Below are the elastic constant C12, elastic constant C44 and shear modulus of 17 crystals that contain niobium. They come from MACE-MPA-0 calculations in MACE 0.3.16.

| crystal | structure | C12 (GPa) | C44 (GPa) | shear modulus (GPa) |
|---|---|---|---|---|
| SrNb3C6 | R3m | 133 | 30 | 53.4 |
| NbMoSiC | P3m1 | 163 | 80 | 66.5 |
| Nb4VAlN6 | P3m1 | 201 | 144 | 96.2 |
| HfNbSiGeO8 | I-4m2 | 83 | 79 | 82.7 |
| LiNbO3 | cubic perovskite | 78 | 54 | 82.3 |
| LiNbO3 | R-3 | 72 | 15 | 30.9 |
| TaNb4VN6 | P-6 | 238 | 72 | 83.0 |
| NbCuO3 | R-3c | 174 | 66 | 58.5 |
| TiNbSiC | P4/mmm | 237 | 52 | 74.0 |
| Nb6GaIn | Pm-3 | 72 | 54 | 58.7 |
| HfNb2CN2 | I4mm | 268 | 92 | 132.8 |
| NbCrMo2N4 | P-3m1 | 262 | 152 | 171.7 |
| TiNbC2 | P-3m1 | 170 | 108 | 115.9 |
| Ta2NbC3 | I4/mmm | 285 | 171 | 204.6 |
| SrNb2PbO6 | P4/mmm | 109 | 38 | 57.1 |
| NbO2 | I4_1/a | 131 | 71 | 68.3 |
| KSrTaNbO6 | F-43m | 82 | 70 | 89.8 |

A trend links the two properties. When the elastic constant C12 is higher, the elastic constant C44 is usually higher as well. Compare TiNbSiC with HfNbSiGeO8. The elastic constant C12 of TiNbSiC is higher, at 237 GPa against 83 GPa. But its elastic constant C44 is lower, at 52 GPa against 79 GPa. The mean elastic constant C12 is 242 GPa among the 4 crystals that contain nitrogen and 138 GPa among the remaining ones.